For 15 crystals of two elements, we calculated the densities with BLYP+D3, using VASP. The results are collected in the table below. We include the mean atomic mass for reference. It is obtained from the formula, not computed.

| crystal | structure | mean atomic mass (u) | density (g/cm³) |
|---|---|---|---|
| MgSi | P4/mmm | 26 | 2.5 |
| MgO2 | Pa-3 | 19 | 3.2 |
| GaP | wurtzite | 50 | 4.0 |
| Mg3Sb2 | P-3m1 | 63 | 4.0 |
| ZnS | wurtzite | 49 | 4.1 |
| SnS2 | CdI2 type | 61 | 4.2 |
| LaTe | rock salt | 133 | 6.4 |
| SnO2 | rutile | 50 | 6.6 |
| NiO | rock salt | 37 | 6.6 |
| TaS2 | CdI2 type | 82 | 6.8 |
| PbSe | rock salt | 143 | 7.2 |
| HgS | zinc blende | 116 | 7.4 |
| HgSe | zinc blende | 140 | 7.8 |
| HfO2 | P2_1/c | 70 | 9.9 |
| Au2Pb | cubic Laves | 200 | 14.3 |

The density and the mean atomic mass largely go together in this set: a higher density usually comes with a higher mean atomic mass. One exception is given by NiO and Mg3Sb2: the density is higher for NiO (6.6 g/cm³) than for Mg3Sb2 (4.0 g/cm³), while the mean atomic mass is lower for NiO (37 u) than for Mg3Sb2 (63 u). Comparing Mg3Sb2 with NiO, the first has heavier atoms but still the lower density. This follows from the room its atoms occupy, 26.43 Å³ per atom rather than 9.41 Å³. The density ranges from 2.5 g/cm³ for MgSi to 14.3 g/cm³ for Au2Pb. Of the crystals listed, 3 contain magnesium. Their density averages 3.2 g/cm³, against 7.1 g/cm³ for the remaining ones.